Calculated mean nearest-neighbour distance, ionisation energy, electron affinity and surface energy for 6 films that contain antimony are tabulated here. Method: PBE+D3(BJ), program: SIESTA 5.4.2.

| crystal | crystal structure | film | mean nearest-neighbour distance (Å) | ionisation energy (eV) | electron affinity (eV) | surface energy (J/m²) |
|---|---|---|---|---|---|---|
| Ba2LaSbO6(010) | C2/m | 6.1 Å | 2.19 | 4.230 | 2.0 | 1.368 |
| Ba2AgSb(110) | Heusler | 11.8 Å | 3.50 | 2.324 | 2.1 | 0.740 |
| AlGaSbAs(11-20) | P3m1 | 8.4 Å | 2.52 | 4.924 | 3.7 | 0.651 |
| AlInBiSb(11-20) | R3m | 9.2 Å | 2.75 | 4.295 | 3.6 | 0.563 |
| MgSiSb2(010) | Pna2_1 | 9.0 Å | 2.63 | 4.787 | 4.0 | 0.556 |
| GaInSb2(11-20) | P3m1 | 8.9 Å | 2.72 | 4.609 | 3.6 | 0.515 |

The electron affinity spans 2.0 eV (Ba2LaSbO6(010)) to 4.0 eV (MgSiSb2(010)). Crystals with a larger electron affinity mostly have a higher ionisation energy. Not every pair follows this. For Ba2AgSb(110) the electron affinity is 2.1 eV, for Ba2LaSbO6(010) it is 2.0 eV, yet the ionisation energy of Ba2AgSb(110), at 2.324 eV, is lower than the 4.230 eV of Ba2LaSbO6(010).